The table below lists the shear modulus, longitudinal speed of sound, mean nearest-neighbour distance and Poisson's ratio of 11 crystals that contain oxygen, all calculated with PBE+U in VASP 6.6.1.

| crystal | shear modulus (GPa) | longitudinal speed of sound (km/s) | mean nearest-neighbour distance (Å) | Poisson's ratio |
|---|---|---|---|---|
| CsLiCrO4 (F-43m) | 12 | 4.1 | 1.95 | 0.341 |
| Cu2O (Pn-3m) | 8 | 4.2 | 1.85 | 0.461 |
| HfSnO3 (cubic perovskite) | 83 | 5.9 | 2.24 | 0.288 |
| WO3 (Cmcm) | 65 | 5.9 | 1.82 | 0.310 |
| WMoO6 (Amm2) | 55 | 6.0 | 1.80 | 0.299 |
| BaTiSO2 (P4/mmm) | 68 | 6.4 | 2.32 | 0.246 |
| ZrSnO3 (cubic perovskite) | 73 | 6.6 | 2.26 | 0.298 |
| Ce3ZrO8 (P4/mmm) | 74 | 6.6 | 2.33 | 0.331 |
| TiSnO3 (cubic perovskite) | 87 | 7.1 | 2.15 | 0.283 |
| W2MoO9 (Cmmm) | 109 | 7.6 | 1.91 | 0.236 |
| GeCO4 (F-43m) | 16 | 8.0 | 1.44 | 0.449 |

No crystal in the table has a shear modulus above that of W2MoO9 (109 GPa) or below that of Cu2O (8 GPa). Where the Poisson's ratio is higher, the shear modulus is usually lower. Take HfSnO3 (Poisson's ratio 0.288, shear modulus 83 GPa) and BaTiSO2 (Poisson's ratio 0.246, shear modulus 68 GPa). The first has the higher Poisson's ratio, but its shear modulus is higher, which goes against the trend. Averaged over the 3 crystals that contain tin, the shear modulus is 81 GPa, compared with 51 GPa for the remaining ones.